For 9 crystals that contain cadmium, band gap, mean nearest-neighbour distance and density were computed at the r2SCAN level using VASP and are summarized in the table.

| crystal | structure | band gap (eV) | mean nearest-neighbour distance (Å) | density (g/cm³) |
|---|---|---|---|---|
| Li2CdSb | Heusler | 0.0 | 2.9356 | 5.29 |
| Cd3Ge3B2C2 | P-6m2 | 0.0 | 2.2036 | 6.39 |
| CdCo3N | Pm-3m | 0.0 | 2.0719 | 8.98 |
| BaCdBiF | P4/nmm | 0.4 | 2.8546 | 7.35 |
| Cd2SiSnAs4 | I-4 | 0.5 | 2.4707 | 5.34 |
| Mg2Zn2CdO5 | R3m | 1.0 | 1.9811 | 4.88 |
| ZnCd3Te4 | Pm | 1.2 | 2.7465 | 5.66 |
| Zn2Cd2SeS3 | P3m1 | 1.7 | 2.4010 | 4.74 |
| Mg5CdSe4S2 | Cm | 3.1 | 2.4970 | 3.35 |

- The data show a general trend of band gap falling with increasing density.
- Compared with Li2CdSb, BaCdBiF has a higher density (7.35 g/cm³ against 5.29 g/cm³), while its band gap is larger (0.4 eV against 0.0 eV).
- The density ranges from 3.35 g/cm³ for Mg5CdSe4S2 to 8.98 g/cm³ for CdCo3N.